In this section we compare 7 films that contain magnesium. With WC in SIESTA, we calculate their electron affinity, ionisation energy and band gap, which the table lists. The crystal structures come from an earlier relaxation with PBE.

| crystal | crystal structure | film | electron affinity (eV) | ionisation energy (eV) | band gap (eV) |
|---|---|---|---|---|---|
| CaMgGe(110) | half-Heusler | 9.6 Å | 2.391 | 3.19 | 0.795 |
| Mg3ZnO4(11-20) | P3m1 | 6.6 Å | 2.936 | 5.40 | 2.468 |
| MgCd2Te2Se(11-20) | P3m1 | 4.5 Å | 3.268 | 5.76 | 2.490 |
| MgZnCdTe3(11-20) | P3m1 | 6.8 Å | 3.501 | 5.47 | 1.968 |
| MgCd4TeS4(100) | I-4m2 | 6.4 Å | 3.807 | 5.06 | 1.248 |
| Mg2ZnCdO4(010) | Cm | 8.4 Å | 3.821 | 5.46 | 1.634 |
| MgZn2HgO4(11-20) | P3m1 | 5.0 Å | 3.914 | 5.18 | 1.264 |

Crystals with a larger band gap tend to have a higher ionisation energy as well. Compared with MgZnCdTe3(11-20), Mg3ZnO4(11-20) goes against the trend. It has a larger band gap, 2.468 eV instead of 1.968 eV, and still its ionisation energy of 5.40 eV is lower than the 5.47 eV of MgZnCdTe3(11-20). MgCd2Te2Se(11-20) has the highest ionisation energy in the table (5.76 eV), and CaMgGe(110) has the lowest ionisation energy (3.19 eV).